Calculated maximum atomic spin moments of crystals of three elements

The table below lists the maximum atomic spin moments of 7 crystals of three elements, calculated with LDA in PySCF. Before these calculations, the structures had been relaxed with a different method, r2SCAN. Mean atomic masses were taken from the formulas, not from the calculations.

```
crystal  structure  mean atomic mass (u)  max. spin moment of an atom (μB)
Fe2CoSi      F-43m                    50                              2.74
CsCoCl3   P6_3/mmc                    60                              2.48
GaFe2Co      F-43m                    60                              2.66
Fe2CoGe      F-43m                    61                              2.77
FeCo2Ge    Heusler                    62                              2.89
Fe2CoSn      F-43m                    72                              2.83
Fe2CoPb      F-43m                    94                              2.87
```

As a rule, the higher the mean atomic mass, the larger the maximum atomic spin moment, though not without exceptions. An exception is CsCoCl3: its mean atomic mass is higher than that of Fe2CoSi (60 u against 50 u), yet its maximum atomic spin moment is smaller (2.48 μB against 2.74 μB). The maximum atomic spin moment ranges from 2.48 μB for CsCoCl3 up to 2.89 μB for FeCo2Ge. A series in which one element moves down its group shows the maximum atomic spin moment increasing at every step: Fe2CoSi 2.74 μB, Fe2CoGe 2.77 μB, Fe2CoSn 2.83 μB, Fe2CoPb 2.87 μB.